Values of minimum direct gaps for crystals of space group Pm-3m

The table below lists the minimum direct gaps of 13 crystals of space group Pm-3m, calculated with G0W0@PBE in VASP 6.6.1. For the relaxation of the structures, which was done first, PBE was used. As a quantity determined by the formula, the mean atomic mass is not among the calculated results.

| crystal | mean atomic mass (u) | minimum direct gap (eV) |
|---|---|---|
| ScAl3N4 | 23 | 3.59 |
| Na3ClO | 24 | 3.67 |
| Mg3ZnO4 | 25 | 5.16 |
| Sc3AlN4 | 27 | 1.33 |
| Mg3CdO4 | 31 | 4.62 |
| Na3BrO | 33 | 3.26 |
| Li4Br3Cl | 38 | 7.44 |
| Zn3CdF8 | 38 | 5.69 |
| Sr3CdF8 | 44 | 7.97 |
| Na3SI | 46 | 4.16 |
| Ca3SbN | 51 | 1.07 |
| Sr3SbN | 80 | 0.62 |
| Ba4Se3S | 102 | 3.18 |

No clear relation between the mean atomic mass and the minimum direct gap is apparent in this table. Averaged over the 4 crystals that contain nitrogen, the minimum direct gap is 1.65 eV. The remaining crystals give a mean of 5.02 eV. Values of the minimum direct gap extend from 7.97 eV in the case of Sr3CdF8 to 0.62 eV in the case of Sr3SbN.